Below are the density, elastic constant C33 and transverse speed of sound of 11 crystals that contain antimony. None of these numbers are measured. They come from PBEsol calculations done in VASP.

```
crystal	structure	density (g/cm³)	C33 (GPa)	transverse speed of sound (km/s)
Al2SbP	R3m	3.5	131.8	3.180
Al4SbAs2P	I-42m	3.6	103.2	3.233
Al4Sb2AsP	I-42m	3.8	95.7	3.021
Al2InSbP2	I-4m2	3.9	98.7	2.974
AlGa3SbP3	R3m	4.2	146.7	3.215
Al3InSb2As2	P-4m2	4.5	84.4	2.603
Al2Ga2SbAs3	P-4m2	4.6	100.1	2.841
NaSnSb	P6_3mc	4.7	24.7	1.631
Ga2SbAs	P3m1	5.4	129.5	2.479
Ga3In2SbAs4	I-4m2	5.5	86.8	2.329
KHgSb	P6_3/mmc	5.9	20.3	1.593
```

Looking at the density, the range runs from 3.5 g/cm³ for Al2SbP up to 5.9 g/cm³ for KHgSb. The density and the transverse speed of sound broadly run in opposite directions here. A higher density usually means a lower transverse speed of sound, though not in every case. AlGa3SbP3 goes against this. Its density is higher than that of Al4Sb2AsP (4.2 g/cm³ against 3.8 g/cm³), yet its transverse speed of sound is higher (3.215 km/s against 3.021 km/s). Among the crystals, 7 contain aluminium. Their average density is 4.0 g/cm³, against 5.4 g/cm³ for the rest of the table.